**Crystals that contain chromium: density, elastic constant C11 and shear modulus**

This section reports density, elastic constant C11 and shear modulus of 8 crystals that contain chromium, computed with PET-OMat-S in UPET 0.3.1.

\begin{tabular}{lrrr}
\hline
crystal & density (g/cm³) & C11 (GPa) & shear modulus (GPa) \\
\hline
LaLuCrGa6 (F-43m) & 7.50 & 163.4 & 16.3 \\
CrCuS2 (R-3m) & 4.02 & 99.5 & 22.2 \\
MnCrTe2 (P4/mmm) & 6.36 & 82.2 & 26.9 \\
CrPbO3 (cubic perovskite) & 8.57 & 167.4 & 44.6 \\
Cr3Mo3Sn2 (R32) & 9.22 & 209.5 & 66.1 \\
Cr3Si (Fm-3m) & 6.49 & 235.3 & 90.1 \\
Ta2CrMoP4 (P3m1) & 8.95 & 282.6 & 119.1 \\
CrWP2 (P3m1) & 9.12 & 287.4 & 129.0 \\
\hline
\end{tabular}

The shear modulus and the elastic constant C11 broadly rise together: a higher shear modulus usually comes with a higher elastic constant C11. MnCrTe2 and LaLuCrGa6 do not follow this tendency. MnCrTe2 has the higher shear modulus (26.9 GPa against 16.3 GPa), but its elastic constant C11 (82.2 GPa) is lower than that of LaLuCrGa6 (163.4 GPa).